## Computed change in volume per atom and distance to the site's neighbours for a set of gallium-doped crystals that contain sulfur

Here we compare 10 gallium-doped crystals that contain sulfur in terms of their change in volume per atom and distance to the site's neighbours. The values were computed with PBEsol, using GPAW.

```
crystal    crystal structure                      defect  change in volume (%)  mean distance to neighbours (Å)
Ge2Se3S                   C2  Ga-doped, cell of 36 atoms                 -1.97                           2.3638
Cr2CdS4               spinel  Ga-doped, cell of 28 atoms                 -1.96                           2.3641
Cd2HgSe2S               Imm2  Ga-doped, cell of 30 atoms                 -0.67                           2.4189
CrCuSnS4                Imma  Ga-doped, cell of 28 atoms                 -1.81                           2.4501
Cd3GeS4                  R3m  Ga-doped, cell of 32 atoms                 -0.48                           2.4540
Cd4TeSeS2               P3m1  Ga-doped, cell of 32 atoms                 -0.20                           2.4682
Zn5SeS4                  R3m  Ga-doped, cell of 40 atoms                  1.16                           2.4707
MgCdTeS                  R3m  Ga-doped, cell of 28 atoms                 -0.16                           2.5154
ZnCd2Te2S               P3m1  Ga-doped, cell of 24 atoms                  1.61                           2.7034
Ge6Te5S                   P1  Ga-doped, cell of 24 atoms                 -1.35                           2.9492
```

Of the crystals in the table, Ga-doped Ge6Te5S has the largest distance to the site's neighbours, at 2.9492 Å, and Ga-doped Ge2Se3S the smallest, at 2.3638 Å. On the whole, the distance to the site's neighbours is larger in crystals whose change in volume per atom is larger, although not in every case. Compare Ga-doped Cd4TeSeS2 with Ga-doped Ge6Te5S. Although Ga-doped Cd4TeSeS2 has the larger change in volume per atom (-0.20 % versus -1.35 %), its distance to the site's neighbours of 2.4682 Å is smaller than that of Ga-doped Ge6Te5S, which is 2.9492 Å. For the 4 crystals that contain tellurium, the distance to the site's neighbours averages 2.6590 Å. The other crystals in the table average 2.4203 Å.